Values of net spin moments per atom for 16 crystals that contain carbon. They were calculated in VASP 6.6.1 with PBE+U. Mean atomic mass does not depend on the calculations. The formula fixes it.

```json
[
  {"crystal": "NiCO3 (R-3c)", "net moment per atom (μB)": 0.000, "mean atomic mass (u)": 24},
  {"crystal": "CaFeCO4 (Cccm)", "net moment per atom (μB)": 0.000, "mean atomic mass (u)": 25},
  {"crystal": "Rb2MnC2O6 (Fdd2)", "net moment per atom (μB)": 0.000, "mean atomic mass (u)": 31},
  {"crystal": "SrNiCO4 (Ccc2)", "net moment per atom (μB)": 0.000, "mean atomic mass (u)": 32},
  {"crystal": "EuSi4Ge2C8 (Imm2)", "net moment per atom (μB)": 0.467, "mean atomic mass (u)": 34},
  {"crystal": "NiHgC2O6 (R-3)", "net moment per atom (μB)": 0.200, "mean atomic mass (u)": 38},
  {"crystal": "Tl2NiC2O6 (R-3)", "net moment per atom (μB)": 0.182, "mean atomic mass (u)": 53},
  {"crystal": "Eu3MoC7 (Cmcm)", "net moment per atom (μB)": 1.910, "mean atomic mass (u)": 58},
  {"crystal": "GdFeCo3C (P6/mmm)", "net moment per atom (μB)": 0.520, "mean atomic mass (u)": 67},
  {"crystal": "Gd2Lu2C7 (P2_1/c)", "net moment per atom (μB)": 0.000, "mean atomic mass (u)": 68},
  {"crystal": "Gd2Mo4Si3C3 (Cmcm)", "net moment per atom (μB)": 0.000, "mean atomic mass (u)": 68},
  {"crystal": "Eu5Mn2C6 (R-3m)", "net moment per atom (μB)": 2.323, "mean atomic mass (u)": 72},
  {"crystal": "Eu3Ni7BC (P6_3/mmc)", "net moment per atom (μB)": 1.758, "mean atomic mass (u)": 74},
  {"crystal": "Eu2LuNi7C2 (P6_3/mmc)", "net moment per atom (μB)": 1.183, "mean atomic mass (u)": 76},
  {"crystal": "Eu2NbC2 (P4_2/mnm)", "net moment per atom (μB)": 2.978, "mean atomic mass (u)": 84},
  {"crystal": "Gd3Pd7BC (P6_3/mmc)", "net moment per atom (μB)": 1.825, "mean atomic mass (u)": 103}
]
```

Mean net spin moment per atom: 1.770 μB for the 6 crystals that contain europium, 0.273 μB for the rest. There is a tendency here. Crystals with a larger net spin moment per atom usually have a higher mean atomic mass. Compare EuSi4Ge2C8 with Gd2Lu2C7. EuSi4Ge2C8 has the larger net spin moment per atom (0.467 μB against 0.000 μB), but its mean atomic mass is lower (34 u against 68 u). NiHgC2O6 and Gd2Mo4Si3C3 do not follow the trend either. The net spin moment per atom of NiHgC2O6 (0.200 μB) is larger than that of Gd2Mo4Si3C3 (0.000 μB), but the mean atomic mass of NiHgC2O6 (38 u) is lower than the mean atomic mass of Gd2Mo4Si3C3 (68 u).